For 11 films that contain palladium, the table gives the work function and density of states near the Fermi level as calculated with PBEsol in SIESTA. All crystal structures are relaxed beforehand with PBE.

| crystal | crystal structure | film | work function (eV) | DOS within 0.2 eV of the Fermi level (states/eV per atom) |
|---|---|---|---|---|
| Hf4CdPd(100) | C2/m | 5.9 Å | 3.31 | 2.08 |
| NiPd(11-20) | R-3m | 5.4 Å | 4.55 | 1.88 |
| Co2Pd(10-10) | P6_3/mmc | 14.5 Å | 4.34 | 1.31 |
| VNiPd(110) | Imm2 | 4.3 Å | 4.61 | 0.98 |
| FePd(11-20) | R-3m | 8.1 Å | 4.27 | 0.89 |
| PdSbS(001) | P2_13 | 6.3 Å | 4.82 | 0.53 |
| Pd4Pt2Si2Ge(110) | Amm2 | 5.2 Å | 4.68 | 0.45 |
| PdPtSi2(010) | P2_1/m | 5.4 Å | 4.67 | 0.43 |
| NiPdSiGe(110) | Pmm2 | 7.1 Å | 4.73 | 0.40 |
| Ni3Pd2PtSi3(010) | Amm2 | 5.3 Å | 4.59 | 0.32 |
| PdSe2(100) | Pbca | 6.3 Å | 5.26 | 0.30 |

The largest work function belongs to PdSe2(100), with 5.26 eV. At the other end, the work function of Hf4CdPd(100) is smallest, with 3.31 eV. In most cases, the crystal with the larger work function has the lower density of states near the Fermi level.

Compared with Ni3Pd2PtSi3(010), PdSbS(001) has a larger work function (4.82 eV against 4.59 eV) but a higher density of states near the Fermi level (0.53 states/eV per atom against 0.32 states/eV per atom), contrary to the trend. Close agreement in work function, 4.55 eV for NiPd(11-20) and 4.59 eV for Ni3Pd2PtSi3(010), comes with a clear difference in density of states near the Fermi level, 1.88 states/eV per atom and 0.32 states/eV per atom.